**Table of calculated outward shift of the neighbours, maximum gap near the Fermi level and defect formation energy: point defects in crystals that contain gallium**

The outward shift of the neighbours, maximum gap near the Fermi level and defect formation energy of 7 point defects in crystals that contain gallium are listed in the table below. All values were calculated with LDA in VASP.

```
crystal      crystal structure                                                defect  mean outward shift of neighbours (Å)  max. gap near the Fermi level (eV)  defect formation energy (eV)
Al3GaO6                     R3                   Al-on-Ga antisite, cell of 40 atoms                                   0.0                               5.253                          -3.1
AlGa2In2As5                 Cm     Al-on-Ga antisite (site 2 of 2), cell of 30 atoms                                   0.0                               0.419                          -0.3
GaAlSb2                    R3m                   Sb-on-Ga antisite, cell of 28 atoms                                   0.3                               0.329                           1.6
GaInN2                    P3m1   N vacancy (next to 1 Ga and 3 In), cell of 35 atoms                                  -0.1                               1.255                           1.9
Al4GaAs5                  Imm2  As vacancy (next to 3 Al and 1 Ga), cell of 29 atoms                                  -0.3                               0.429                           3.8
Al7GaN8                     Cm             N vacancy (site 2 of 8), cell of 31 atoms                                  -0.1                               1.995                           4.9
ScZnGaO4                   R3m   O vacancy (next to 1 Ga and 3 Sc), cell of 27 atoms                                  -0.1                               2.016                           5.7
```

In most cases, the defect formation energy is lower where the outward shift of the neighbours is larger. The tendency does not hold for the O vacancy in ScZnGaO4 and the As vacancy in Al4GaAs5. With an outward shift of the neighbours of -0.1 Å, the O vacancy in ScZnGaO4 exceeds the As vacancy in Al4GaAs5 (-0.3 Å), but its defect formation energy, 5.7 eV, is higher than that of the As vacancy in Al4GaAs5, 3.8 eV. The defect formation energy is highest for the O vacancy in ScZnGaO4 (5.7 eV) and lowest for the Al-on-Ga antisite in Al3GaO6 (-3.1 eV). Neutral defects are assumed throughout, and atoms added or removed are taken from or given to the pure elements.